## Crystals of space group Ccc2: calculated lattice parameter b, density and lattice parameter c

For each of the 6 crystals of space group Ccc2 below, the lattice parameter b, density and lattice parameter c were calculated with PBEsol, using VASP.

| crystal | b (Å) | density (g/cm³) | c (Å) |
|---|---|---|---|
| Li2Si2O5 | 14.6909 | 2.43 | 4.793 |
| Li2Ge2O5 | 15.3282 | 3.50 | 4.967 |
| Li2Sn2O5 | 16.6271 | 4.05 | 5.233 |
| AgSn2Pb2 | 11.7391 | 9.48 | 6.747 |
| CuSn2Pb2 | 11.9776 | 9.51 | 6.424 |
| AuSn2Pb2 | 11.8651 | 10.58 | 6.715 |

In terms of lattice parameter b, Li2Sn2O5 comes top with 16.6271 Å and AgSn2Pb2 bottom with 11.7391 Å. Where the lattice parameter b is larger, the lattice parameter c is usually smaller, although the relation is not strict. Li2Sn2O5 and Li2Si2O5 run against this trend. The lattice parameter b of Li2Sn2O5 is larger (16.6271 Å versus 14.6909 Å), while its lattice parameter c is larger (5.233 Å versus 4.793 Å). Going down the group for one element, as in Li2Si2O5 14.6909 Å, Li2Ge2O5 15.3282 Å, Li2Sn2O5 16.6271 Å, the lattice parameter b grows with each step.